Below are 10 crystals of space group R-3m that contain selenium. Their band gaps were calculated with WC. The program was FLEUR. Structure relaxation was done separately, with PBEsol. The mean atomic mass comes from the formula alone. No calculation was needed for it.

```
crystal   mean atomic mass (u)  band gap (eV)
Cd2SeS                   83.96           0.00
RbLaSe2                  95.58           2.18
MgPbSe2                  97.36           0.64
CaPbSe2                 101.31           1.26
Sn4TeSe3                104.92           0.00
Cd2TeSe                 107.85           0.00
SrPbSe2                 113.19           1.36
BaHgSe2                 123.97           1.80
Pb2TeSe                 155.24           0.40
Bi4Te2Se                167.16           0.00
```

In MgPbSe2 0.64 eV, CaPbSe2 1.26 eV, SrPbSe2 1.36 eV, one element moves down its group. The band gap increases every time. The band gap does not tell us much about the mean atomic mass here.